# Cadmium-doped crystals that contain oxygen, calculated distance to the site's neighbours and change in volume per atom

For 17 cadmium-doped crystals that contain oxygen, distance to the site's neighbours and change in volume per atom were calculated with SevenNet-0 using SevenNet 0.13.0. The results are tabulated below.

| crystal | crystal structure | defect | mean distance to neighbours (Å) | change in volume (%) |
|---|---|---|---|---|
| Ca3InO | Pm-3m | Cd-doped, cell of 35 atoms | 2.85 | 0.030 |
| VBi2AsO8 | I-4 | Cd-doped, cell of 24 atoms | 2.46 | -1.902 |
| NaMnO2 | P2/c | Cd-doped, cell of 32 atoms | 2.37 | 0.332 |
| InCu3O2 | R-3m | Cd-doped, cell of 24 atoms | 2.34 | -0.051 |
| AlInCO | P3m1 | Cd-doped, cell of 36 atoms | 2.32 | -0.093 |
| TiZnO3 | R3c | Cd-doped, cell of 40 atoms | 2.31 | 1.506 |
| Al3InO6 | R3 | Cd-doped, cell of 40 atoms | 2.31 | 0.468 |
| ScFeBi2O6 | R3 | Cd-doped, cell of 40 atoms | 2.30 | 2.850 |
| ZnO | rock salt | Cd-doped, cell of 32 atoms | 2.29 | 2.286 |
| Al2GaInO6 | R3 | Cd-doped, cell of 40 atoms | 2.26 | 4.491 |
| AlGa2InO6 | R3 | Cd-doped, cell of 40 atoms | 2.26 | 3.326 |
| AlCuO2 | R-3m | Cd-doped, cell of 28 atoms | 2.24 | 6.432 |
| YGaO3 | Pnma | Cd-doped, cell of 40 atoms | 2.24 | 3.447 |
| TaNbAl2O8 | Cm | Cd-doped, cell of 36 atoms | 2.23 | 4.766 |
| LaYAl2O6 | Imm2 | Cd-doped, cell of 40 atoms | 2.20 | 5.035 |
| InGaZnO4 | R3m | Cd-doped, cell of 49 atoms | 2.20 | 1.303 |
| YAgO2 | P6_3/mmc | Cd-doped, +1.2% biaxial strain in the (0001) plane, cell of 32 atoms | 2.06 | 0.396 |

The largest change in volume per atom is found for Cd-doped AlCuO2 and the smallest change in volume per atom for Cd-doped VBi2AsO8, at 6.432 % and -1.902 %. The change in volume per atom and the distance to the site's neighbours largely run against each other: a larger change in volume per atom usually comes with a smaller distance to the site's neighbours. An exception: the change in volume per atom of Cd-doped Al2GaInO6 is larger than that of Cd-doped YAgO2 (4.491 % against 0.396 %), whereas its distance to the site's neighbours is larger (2.26 Å against 2.06 Å). The 7 crystals that contain aluminium have a mean change in volume per atom of 3.489 %, the others one of 1.020 %.